Crystals of two elements: Drude plasma energy, product of resistivity and mean free path and density of states near the Fermi level

Below are Drude plasma energy, product of resistivity and mean free path and density of states near the Fermi level of 14 crystals of two elements. All values come from PBEsol calculations in VASP.

```
crystal              Drude plasma energy (eV)  resistivity × mean free path (×10⁻¹⁶ Ω m²)  DOS within 0.2 eV of the Fermi level (states/eV per atom)
AlRh (P3m1)                             5.929                                        7.77                                                       0.71
TaW3 (P4/mmm)                           7.255                                        9.01                                                       0.37
Co3Pd (Cmmm)                            6.631                                        5.64                                                       1.18
Fe3Pd (Cmmm)                            5.615                                        7.89                                                       1.03
AlRu (CsCl type)                        7.867                                        5.53                                                       0.77
LaIn2 (Imma)                            2.685                                       23.92                                                       0.74
BeCu2 (cubic Laves)                     8.112                                        6.43                                                       0.49
NbSi2 (I4/mmm)                          5.342                                       12.87                                                       0.31
PtRu2 (P6_3/mmc)                        7.154                                        5.06                                                       1.15
AgSn3 (P-6m2)                           7.751                                        9.58                                                       0.45
LiCd (Fd-3m)                            7.338                                       10.00                                                       0.33
CoIr (P3m1)                             6.282                                        5.94                                                       1.08
ReP2 (P6_3/mmc)                         5.711                                       10.86                                                       0.45
Sn2O (CdI2 type)                        7.731                                        8.64                                                       0.43
```

The density of states near the Fermi level is highest for Co3Pd, at 1.18 states/eV per atom, and lowest for NbSi2, at 0.31 states/eV per atom. Crystals with a higher density of states near the Fermi level mostly have a smaller product of resistivity and mean free path. LaIn2 departs from this. Its density of states near the Fermi level is higher than that of TaW3 (0.74 states/eV per atom against 0.37 states/eV per atom), yet its product of resistivity and mean free path is larger (23.92 ×10⁻¹⁶ Ω m² against 9.01 ×10⁻¹⁶ Ω m²).